**Crystals that contain tungsten and their volume per atom and minimum direct gap**

This table collects volume per atom and minimum direct gap for 8 crystals that contain tungsten, each calculated with PBEsol in GPAW.

```
crystal    structure  volume per atom (Å³)  minimum direct gap (eV)
Li6WO6           R-3                10.012                     3.36
ZrCu2WO6         R-3                11.143                     0.51
Cd2WGeO6          R3                13.368                     1.56
Ca3WO6         Fm-3m                13.582                     2.82
BaCaWMoO8        I-4                14.662                     3.77
Ba3WO6         Fm-3m                17.208                     2.70
Li2WSnS6          R3                21.101                     0.56
WS3           P4/mbm                31.534                     1.25
```

WS3 and Li6WO6 mark the two ends of the range in volume per atom, with 31.534 Å³ and 10.012 Å³. Across these crystals, knowing the minimum direct gap says little about the volume per atom.